**Silicon-doped crystals: change in volume per atom and distance to the site's neighbours**

This table lists the change in volume per atom and distance to the site's neighbours of 11 silicon-doped crystals. We calculate all values with PBE+D3(BJ) in VASP 6.6.1.

```json
[
  {"crystal": "BiSbTe3", "crystal structure": "R3m", "defect": "Si-doped, cell of 35 atoms", "change in volume (%)": -1.338, "mean distance to neighbours (Å)": 3.02},
  {"crystal": "BiSb5Te6", "crystal structure": "P3m1", "defect": "Si-doped, cell of 36 atoms", "change in volume (%)": -1.445, "mean distance to neighbours (Å)": 2.93},
  {"crystal": "GaIn3TeSe3", "crystal structure": "P3m1", "defect": "Si-doped, cell of 32 atoms", "change in volume (%)": -1.657, "mean distance to neighbours (Å)": 2.61},
  {"crystal": "Cd2PI", "crystal structure": "R3m", "defect": "Si-doped, cell of 28 atoms", "change in volume (%)": 0.513, "mean distance to neighbours (Å)": 2.54},
  {"crystal": "InSe", "crystal structure": "P-6m2", "defect": "Si-doped, cell of 32 atoms", "change in volume (%)": -0.978, "mean distance to neighbours (Å)": 2.44},
  {"crystal": "Al4TeSe2S", "crystal structure": "P3m1", "defect": "Si-doped, +0.75% biaxial strain in the (0001) plane, cell of 32 atoms", "change in volume (%)": -0.616, "mean distance to neighbours (Å)": 2.43},
  {"crystal": "GaSe", "crystal structure": "P-6m2", "defect": "Si-doped, cell of 32 atoms", "change in volume (%)": -0.289, "mean distance to neighbours (Å)": 2.39},
  {"crystal": "AsPN2F4", "crystal structure": "Cm", "defect": "Si-doped, cell of 24 atoms", "change in volume (%)": 11.927, "mean distance to neighbours (Å)": 2.36},
  {"crystal": "GeP", "crystal structure": "C2/m", "defect": "Si-doped, cell of 36 atoms", "change in volume (%)": -0.483, "mean distance to neighbours (Å)": 2.33},
  {"crystal": "GaInS2", "crystal structure": "R3m", "defect": "Si-doped, cell of 28 atoms", "change in volume (%)": -0.078, "mean distance to neighbours (Å)": 2.31},
  {"crystal": "B3PN2", "crystal structure": "R32", "defect": "Si-doped, cell of 36 atoms", "change in volume (%)": 4.449, "mean distance to neighbours (Å)": 2.10}
]
```

A larger change in volume per atom generally goes with a smaller distance to the site's neighbours in this table. The tendency does not hold for Si-doped Cd2PI and Si-doped GeP. Although Si-doped Cd2PI has a larger change in volume per atom (0.513 %, against −0.483 % for Si-doped GeP), its distance to the site's neighbours of 2.54 Å is larger than the 2.33 Å of Si-doped GeP. The mean distance to the site's neighbours is 2.75 Å among the 4 crystals that contain tellurium and 2.35 Å among the others. The distance to the site's neighbours ranges from 2.10 Å for Si-doped B3PN2 to 3.02 Å for Si-doped BiSbTe3.